# Computed minimum direct gaps for crystals of three elements

Listed below are the minimum direct gaps of 7 crystals of three elements, as calculated with HSEsol+SOC in the unnamed plane-wave code. Before these calculations, the crystal structures had been relaxed with PBEsol. Of the listed quantities, only the mean atomic mass is not a calculated result, since the formula fixes it.

```
crystal	structure	mean atomic mass (u)	minimum direct gap (eV)
GaAlSb2	P3m1	85	0.58
In2AsP	P-4m2	84	0.72
GaAlP2	P3m1	40	2.39
CaCdO2	P4/mmm	46	2.74
ScAlN2	R-3m	25	3.86
GaAlN2	P3m1	31	4.12
ScGaN2	R-3m	36	4.18
```

A larger minimum direct gap usually comes with a lower mean atomic mass in this table, with some exceptions. For ScGaN2 and ScAlN2 the tendency is reversed: minimum direct gap 4.18 eV against 3.86 eV, mean atomic mass 36 u against 25 u, so ScGaN2 has the larger minimum direct gap but the higher mean atomic mass. At the top end of the minimum direct gap range stands ScGaN2 with 4.18 eV. The bottom end is GaAlSb2 with 0.58 eV.